Maximum atomic spin moment and degree of spin polarisation near the Fermi level of crystals that contain fluorine

This table holds calculated maximum atomic spin moment and degree of spin polarisation near the Fermi level for 9 crystals that contain fluorine. The method was PBE, and the program was Quantum ESPRESSO 7.5. Before these calculations, all structures had been relaxed with PBEsol.

```
crystal    structure  max. spin moment of an atom (μB)  degree of spin polarisation (%)
CuF2        P4_2/mnm                              0.74                             98.2
MgCuF4          Cmmm                              0.75                            100.0
LiIrF6           R-3                              0.88                            100.0
VPF             Cmmm                              1.62                             61.6
Cs2InCoF6      Fm-3m                              2.42                             92.2
Cs2CoCuF6      Fm-3m                              2.62                             51.0
Cs2CoAgF6      Fm-3m                              2.83                             73.4
Cs2NaCoF6      Fm-3m                              3.01                            100.0
FeF2        P4_2/mnm                              3.43                            100.0
```

With degree of spin polarisation near the Fermi level 98.2 % for CuF2 and 100.0 % for Cs2NaCoF6, the two are close, yet their maximum atomic spin moments differ clearly: 0.74 μB against 3.01 μB. The table shows no clear tendency connecting degree of spin polarisation near the Fermi level with maximum atomic spin moment. Some of these crystals exist only on paper, and calculations like these do not tell whether all of them can be made.